Using CP2K at the rev-vdW-DF2 level, we have calculated the mean nearest-neighbour distance and maximum zone-centre phonon frequency without LO shift of 6 crystals of space group C2/m that contain selenium. The results are collected in the table below.

| crystal | mean nearest-neighbour distance (Å) | max. phonon at Γ, no LO shift (cm⁻¹) |
|---|---|---|
| BaSe3 | 2.856 | 163.94 |
| TiSnSe4 | 2.625 | 259.72 |
| HfSeS | 2.582 | 304.63 |
| PtMoSe4 | 2.557 | 236.33 |
| PtSnSe3S | 2.533 | 297.07 |
| GeSeS | 2.506 | 329.69 |

On the whole, the data show an inverse tendency, with a lower maximum zone-centre phonon frequency without LO shift mostly found alongside a larger mean nearest-neighbour distance. TiSnSe4 and PtMoSe4 run counter to this tendency. The mean nearest-neighbour distance of TiSnSe4 (2.625 Å) exceeds that of PtMoSe4 (2.557 Å), whereas the maximum zone-centre phonon frequency without LO shift of TiSnSe4 (259.72 cm⁻¹) is higher than that of PtMoSe4 (236.33 cm⁻¹). Values of the mean nearest-neighbour distance range from 2.506 Å for GeSeS to 2.856 Å for BaSe3.